For 7 point defects in crystals that contain silver, maximum atomic spin moment and change in volume per atom were calculated with LDA in VASP and are tabulated below.

```
crystal    crystal structure                      defect  max. spin moment of an atom (μB)  change in volume (%)
Ag3SbS3                  R3c  Ti-doped, cell of 28 atoms                               0.6                  -2.9
Cu2AgSn               P2_1/m                      25% Fe                               1.8                  -1.1
AgAuF4                I4/mcm                     12.5% O                               0.3                  -2.8
Ag                  P6_3/mmc  Co-doped, cell of 36 atoms                               1.4                  -1.0
Ag2SiTeO6                 R3  Bi-doped, cell of 40 atoms                               0.1                   2.9
LiAgCl2             I4_1/amd  Ni-doped, cell of 32 atoms                               0.8                  -1.7
Mn2AlAg               P4/mmm                    6.25% Cu                               2.6                  -0.1
```

In this set, the maximum atomic spin moment does not follow the change in volume per atom in any clear way. The largest change in volume per atom belongs to Bi-doped Ag2SiTeO6 (2.9 %), the smallest to Ti-doped Ag3SbS3 (-2.9 %).